### Crystals of space group R-3m: static permittivity and elastic constant C12

This table covers 15 crystals of space group R-3m. For each, it gives the static permittivity and elastic constant C12, calculated with PBEsol in the unnamed code.

```json
[
  {"crystal": "Cs4HfGeCl12", "static relative permittivity": 6.3, "C12 (GPa)": 7.23},
  {"crystal": "Al4GaN5", "static relative permittivity": 22.3, "C12 (GPa)": 117.53},
  {"crystal": "YCuO2", "static relative permittivity": 11.1, "C12 (GPa)": 68.97},
  {"crystal": "Cs4TiGeCl12", "static relative permittivity": 6.4, "C12 (GPa)": 7.43},
  {"crystal": "Mg3ZnC4N8", "static relative permittivity": 10.9, "C12 (GPa)": 51.60},
  {"crystal": "Si3Ge3N8", "static relative permittivity": 14.9, "C12 (GPa)": 136.52},
  {"crystal": "Cs4ZrGeCl12", "static relative permittivity": 6.4, "C12 (GPa)": 7.26},
  {"crystal": "LaAgO2", "static relative permittivity": 11.9, "C12 (GPa)": 65.71},
  {"crystal": "Cs4GeSnCl12", "static relative permittivity": 6.0, "C12 (GPa)": 7.13},
  {"crystal": "ZnCN2", "static relative permittivity": 17.0, "C12 (GPa)": 70.56},
  {"crystal": "Ba2CuO2F", "static relative permittivity": 12.6, "C12 (GPa)": 53.88},
  {"crystal": "Sc2GaIn2N5", "static relative permittivity": 43.0, "C12 (GPa)": 134.84},
  {"crystal": "ScInN2", "static relative permittivity": 42.9, "C12 (GPa)": 114.04},
  {"crystal": "ScGaN2", "static relative permittivity": 45.4, "C12 (GPa)": 128.82},
  {"crystal": "AlGaAg2O4", "static relative permittivity": 11.1, "C12 (GPa)": 88.90}
]
```

For static permittivity, ScGaN2 stands at the top with 45.4. Cs4GeSnCl12 stands at the bottom with 6.0. In most cases, a higher elastic constant C12 goes with a higher static permittivity. An exception is Si3Ge3N8. Its elastic constant C12 of 136.52 GPa is higher than the 114.04 GPa of ScInN2. Its static permittivity of 14.9 is lower than the 42.9 of ScInN2. The mean static permittivity is 43.8 among the 3 crystals that contain scandium and 11.4 among the remaining ones. Si3Ge3N8 and Sc2GaIn2N5 nearly match in elastic constant C12: 136.52 GPa against 134.84 GPa. In static permittivity they do not: 14.9 against 43.0.